This table holds calculated electron affinity, minimum direct gap and ionisation energy for 9 films with (111) faces. The method was PBEsol, and the program was Quantum ESPRESSO 7.5.

```
crystal     crystal structure                              film  electron affinity (eV)  minimum direct gap (eV)  ionisation energy (eV)
Mg2Sn(111)       antifluorite                             7.8 Å                   3.089                      1.1                   3.539
C(111)                diamond                  10.3 Å, H-capped                   0.795                      2.8                   3.607
Ge(111)               diamond                  13.1 Å, H-capped                   4.085                      0.3                   4.397
Cu2O(111)               Pn-3m                             9.8 Å                   4.283                      0.6                   4.863
Si(111)               diamond                   6.3 Å, H-capped                   3.581                      2.0                   4.887
Ag2O(111)               Pn-3m                            10.9 Å                   4.647                      0.4                   5.037
Ge4F(111)                   –  13 Å, H-capped, F at the surface                   6.932                      0.2                   7.104
BaCl2(111)           fluorite                            16.7 Å                   1.675                      5.5                   7.127
CaCl2(111)                  –            8 Å, Cl at the surface                   2.107                      5.2                   7.336
```

Top of the range in minimum direct gap: BaCl2(111), 5.5 eV. Bottom: Ge4F(111), 0.2 eV. In most cases, where the electron affinity is larger, the minimum direct gap is smaller. Cu2O(111) goes against this. Its electron affinity is larger than that of Ge(111) (4.283 eV against 4.085 eV). Yet its minimum direct gap is larger (0.6 eV against 0.3 eV).